The table lists the surface energy and mean nearest-neighbour distance of 15 films that contain iridium, as calculated with MACE-MPA-0 in MACE 0.3.16.

| crystal | crystal structure | film | surface energy (J/m²) | mean nearest-neighbour distance (Å) |
|---|---|---|---|---|
| VIr(110) | P4/mmm | 11.5 Å | 2.882 | 2.647 |
| Co2Ir(11-20) | CdI2 type | 5.3 Å | 2.419 | 2.402 |
| IrSi(001) | Pnma | 12.5 Å | 2.111 | 2.402 |
| CuIr(110) | P4/mmm | 7.5 Å | 1.880 | 2.582 |
| PtIrSiGe(010) | Pmc2_1 | 18.2 Å | 1.752 | 2.434 |
| IrO2(100) | rutile | 4.5 Å | 1.619 | 1.971 |
| CoIrSi4(11-20) | R-3m | 3.9 Å | 1.447 | 2.304 |
| Al3PtIr(11-20) | P3m1 | 6.3 Å | 1.439 | 2.501 |
| TaIrSi2(100) | Pmn2_1 | 8.3 Å | 1.420 | 2.462 |
| IrGe(001) | Pnma | 12.5 Å | 1.330 | 2.478 |
| MgMn2Ir(100) | Ama2 | 9.0 Å | 1.267 | 2.616 |
| NiIrSi2(110) | Pmm2 | 4.5 Å | 1.098 | 2.350 |
| LaNiIrAs2(100) | P4/nmm | 8.7 Å | 0.915 | 2.516 |
| In2Ir(010) | Fddd | 5.0 Å | 0.881 | 2.684 |
| AgIrGe2(100) | Pmn2_1 | 5.5 Å | 0.690 | 2.488 |

Within this set, the surface energy and the mean nearest-neighbour distance vary without a clear connection. The mean nearest-neighbour distance is largest for In2Ir(010) and smallest for IrO2(100), with values of 2.684 Å and 1.971 Å respectively.